**Fermi velocities of crystals of two elements**

The table lists the Fermi velocities of 7 crystals of two elements, calculated with revPBE+D3(BJ) in CP2K. Structures come from an earlier relaxation with PBEsol. Unlike the other columns, the mean atomic mass comes from the formula alone.

| crystal | structure | mean Fermi velocity (×10⁵ m/s) | mean atomic mass (u) |
|---|---|---|---|
| Ag2Pb | antifluorite | 10.887 | 141 |
| CaSi | Cmcm | 3.938 | 34 |
| Li2Pb | antifluorite | 7.033 | 74 |
| MgAg3 | I4/mmm | 13.179 | 87 |
| BaSr | Cmmm | 3.375 | 112 |
| LuC2 | I4/mmm | 10.270 | 66 |
| In2Pb | antifluorite | 7.920 | 146 |

The Fermi velocity does not follow the mean atomic mass in any clear way here. MgAg3 has the highest Fermi velocity (13.179 ×10⁵ m/s), while BaSr has the lowest Fermi velocity (3.375 ×10⁵ m/s).